**Crystals that contain molybdenum: densities of states near the Fermi level**

Please find below the densities of states near the Fermi level of 8 crystals that contain molybdenum, which I calculated with LDA in SIESTA. The crystal structures had been relaxed beforehand with PBE. The mean atomic mass follows from the formula alone and was not calculated.

```
crystal     structure  mean atomic mass (u)  DOS within 0.2 eV of the Fermi level (states/eV per atom)
AlWMo2N4           Cm                    57                                                       0.37
WMoO4            Cmmm                    57                                                       0.31
HfMoN2         P4/nmm                    76                                                       0.62
Ba2CoMoO6       Fm-3m                    53                                                       0.45
Mo2AsP         Pmn2_1                    74                                                       0.58
TaWMo            Fmm2                   154                                                       0.49
Hf2Ti2MoN5       Imm2                    62                                                       0.50
NiRhMo6          Pm-3                    92                                                       1.25
```

The highest density of states near the Fermi level belongs to NiRhMo6 (1.25 states/eV per atom), and the lowest density of states near the Fermi level to WMoO4 (0.31 states/eV per atom). The density of states near the Fermi level and the mean atomic mass tend to rise together: crystals with a higher density of states near the Fermi level mostly show a higher mean atomic mass.

For HfMoN2 and TaWMo the tendency is reversed. The density of states near the Fermi level is 0.62 states/eV per atom for HfMoN2 and 0.49 states/eV per atom for TaWMo, while the mean atomic mass is 76 u and 154 u, so that the mean atomic mass of HfMoN2 is lower despite its higher density of states near the Fermi level. Of the crystals in the table, 3 contain tungsten. Their mean density of states near the Fermi level is 0.39 states/eV per atom, while that of the others is 0.68 states/eV per atom.